Crystals that contain niobium: c-axis phonon-limited resistivity at 300 K, electron–phonon coupling constant and formation energy

Given below are c-axis phonon-limited resistivity at 300 K, electron–phonon coupling constant and formation energy of 13 crystals that contain niobium, as calculated with r2SCAN using the unnamed plane-wave code. The mean atomic mass is given by the chemical formula alone and was not calculated.

| crystal | structure | c-axis phonon-limited resistivity at 300 K (μΩ cm) | mean atomic mass (u) | electron–phonon coupling λ | formation energy (eV/atom) |
|---|---|---|---|---|---|
| ZrNb2WN4 | P3m1 | 325 | 64.61 | 1.587 | -1.1161 |
| TiNb4CN4 | P3m1 | 749 | 48.75 | 0.843 | -1.1792 |
| TiNbCN | I4_1md | 64 | 41.70 | 0.749 | -1.2599 |
| NbRuGe | P-6m2 | 22 | 88.87 | 0.727 | -0.4163 |
| TaNbC2 | P-3m1 | 21 | 74.47 | 0.633 | -0.3606 |
| TaNbN | P4/nmm | 89 | 95.95 | 0.591 | -0.8156 |
| TaNbC2 | P-4m2 | 18 | 74.47 | 0.542 | -0.2024 |
| Nb2GaC | R3m | 77 | 66.89 | 0.425 | -0.6320 |
| Nb2AlN | P6_3/mmc | 38 | 56.70 | 0.336 | -0.8293 |
| Nb5C2N3 | P-6m2 | 184 | 53.06 | 0.314 | -0.9352 |
| NbCo2Rh | P4/mmm | 10 | 78.42 | 0.211 | -0.1688 |
| TaNb2W5 | I4/mmm | 4 | 160.75 | 0.204 | -0.0696 |
| TaNbN2 | P-6 | 15 | 75.47 | 0.123 | -1.3535 |

Where the electron–phonon coupling constant is larger, the c-axis phonon-limited resistivity at 300 K is usually higher as well. Against this trend, the c-axis phonon-limited resistivity at 300 K of NbRuGe (22 μΩ cm) is lower than that of Nb5C2N3 (184 μΩ cm), even though the electron–phonon coupling constant of NbRuGe (0.727) is larger than that of Nb5C2N3 (0.314). At 749 μΩ cm, the c-axis phonon-limited resistivity at 300 K of TiNb4CN4 is the highest in the table. The lowest is that of TaNb2W5, at 4 μΩ cm. The 7 crystals that contain nitrogen have a mean c-axis phonon-limited resistivity at 300 K of 209 μΩ cm, the others a mean of 25 μΩ cm.